# Calculated maximum atomic spin moment, degree of spin polarisation near the Fermi level and density of states near the Fermi level of crystals that contain oxygen

Here is what I got for 10 crystals that contain oxygen. The table lists their maximum atomic spin moment, degree of spin polarisation near the Fermi level and density of states near the Fermi level, all calculated with r2SCAN in VASP. Before these calculations, the geometries had already been relaxed with PBE.

```
crystal    structure  max. spin moment of an atom (μB)  degree of spin polarisation (%)  DOS within 0.2 eV of the Fermi level (states/eV per atom)
LaCrPO        P4/nmm                               2.5                            29.16                                                        0.3
LaMnSbO       P4/nmm                               4.0                            44.56                                                        0.4
TiNbO4         P-4m2                               0.5                            97.55                                                        0.6
FeRuSb2O6       Pmm2                               3.7                            27.07                                                        0.7
Sr2RuSnO6     P4/mmm                               1.5                            87.47                                                        0.2
VO2         P4_2/mnm                               1.1                           100.00                                                        0.5
HfV2O6         P-3m1                               1.2                           100.00                                                        0.5
Sr2ZrFeO6      Fm-3m                               1.8                            99.99                                                        0.4
NbFePb2O6     P4/mmm                               4.1                            57.55                                                        0.1
KLaRu2O6      P4/mmm                               1.4                            61.78                                                        0.3
```

In general, the degree of spin polarisation near the Fermi level goes down as the maximum atomic spin moment goes up. Where the maximum atomic spin moment is larger, the degree of spin polarisation near the Fermi level tends to be lower. I'd point to HfV2O6 and TiNbO4 as one exception. The maximum atomic spin moment is 1.2 μB for HfV2O6 and 0.5 μB for TiNbO4, while the degree of spin polarisation near the Fermi level is 100.00 % for HfV2O6 and 97.55 % for TiNbO4, so the degree of spin polarisation near the Fermi level of HfV2O6 is higher despite its larger maximum atomic spin moment. NbFePb2O6 has the largest maximum atomic spin moment in the table at 4.1 μB, and TiNbO4 has the smallest maximum atomic spin moment at 0.5 μB. Averaged over the 3 crystals that contain iron, the maximum atomic spin moment is 3.2 μB. For the rest it is 1.7 μB.